Data brief: maximum shift of a host atom, defect formation energy and outward shift of the neighbours of indium vacancies

This brief records the maximum shift of a host atom, defect formation energy and outward shift of the neighbours calculated for 13 indium vacancies. All values came from PET-OMat-S calculations run in UPET.

```
crystal,crystal structure,defect,max. shift of a host atom (Å),defect formation energy (eV),mean outward shift of neighbours (Å)
Cr6InSi,Pm-3,"In vacancy, cell of 31 atoms",0.15,1.46,-0.15
Ga2InSb3,Cm,"In vacancy (site 2 of 2), cell of 23 atoms",0.46,1.90,-0.32
Al5In3Sb8,Pm,"In vacancy (site 3 of 3), cell of 31 atoms",0.47,2.05,-0.37
In2SbAs,R3m,"In vacancy (next to 3 As and 1 Sb), cell of 31 atoms",0.48,2.65,-0.24
Nb6InSn,Pm-3,"In vacancy, cell of 31 atoms",0.10,3.20,-0.10
Al3GaIn4Se12,R3,"In vacancy (site 1 of 4), cell of 39 atoms",0.57,3.24,-0.13
In2AsP,P-4m2,"In vacancy, cell of 31 atoms",0.42,3.49,-0.28
AlInP2,P-4m2,"In vacancy, cell of 31 atoms",0.27,4.18,-0.21
ScInN2,P3m1,"In vacancy (site 2 of 3), cell of 35 atoms",0.12,4.26,0.11
InN,zinc blende,"In vacancy, cell of 31 atoms",0.24,6.09,0.24
ScAl2InO6,R3,"In vacancy, cell of 39 atoms",0.23,7.51,0.14
GaInCdO4,Imma,"In vacancy, cell of 27 atoms",0.19,8.03,0.16
In2CdO4,spinel,"In vacancy, cell of 27 atoms",0.29,8.23,0.25
```

Across the table, the outward shift of the neighbours ranged from -0.37 Å for the In vacancy in Al5In3Sb8 to 0.25 Å for the In vacancy in In2CdO4. A larger outward shift of the neighbours tended to go with a higher defect formation energy.

The In vacancy in Cr6InSi (outward shift of the neighbours -0.15 Å, defect formation energy 1.46 eV) and the In vacancy in In2AsP (outward shift of the neighbours -0.28 Å, defect formation energy 3.49 eV) did not fit: the crystal with the larger outward shift of the neighbours had the lower defect formation energy. The In vacancy in Nb6InSn and the In vacancy in AlInP2 did not follow the tendency either. Although the In vacancy in Nb6InSn had the larger outward shift of the neighbours, -0.10 Å to -0.21 Å, its defect formation energy of 3.20 eV was lower than the 4.18 eV found for the In vacancy in AlInP2. All defects were treated as neutral. Defect energies were computed for atoms exchanged with the pure elements.